Band gaps in crystals that contain fluorine

GPAW 26.7.0 calculations with r2SCAN+D3(BJ) provided the band gaps of the 8 crystals that contain fluorine in the table. These calculations used structures relaxed in advance with r2SCAN. The mean atomic mass is not a result of the calculations. It follows from the chemical formula.

| crystal | mean atomic mass (u) | band gap (eV) |
|---|---|---|
| NaHF2 (R-3m) | 15.5 | 7.862 |
| CaF2 (Pnma) | 26.0 | 8.670 |
| NaHgF2 (R-3m) | 65.4 | 0.000 |
| K2TeOF4 (Cmcm) | 37.2 | 5.447 |
| LiAu2F4 (spinel) | 68.1 | 0.000 |
| KClF4 (I4/mcm) | 25.1 | 4.018 |
| KBrF4 (I4/mcm) | 32.5 | 3.770 |
| LiAg2F4 (spinel) | 42.7 | 0.000 |

The table shows a tendency for the mean atomic mass and the band gap to vary in opposite directions. CaF2 departs from this tendency: its mean atomic mass is higher than that of NaHF2 (26.0 u against 15.5 u), yet its band gap is larger (8.670 eV against 7.862 eV).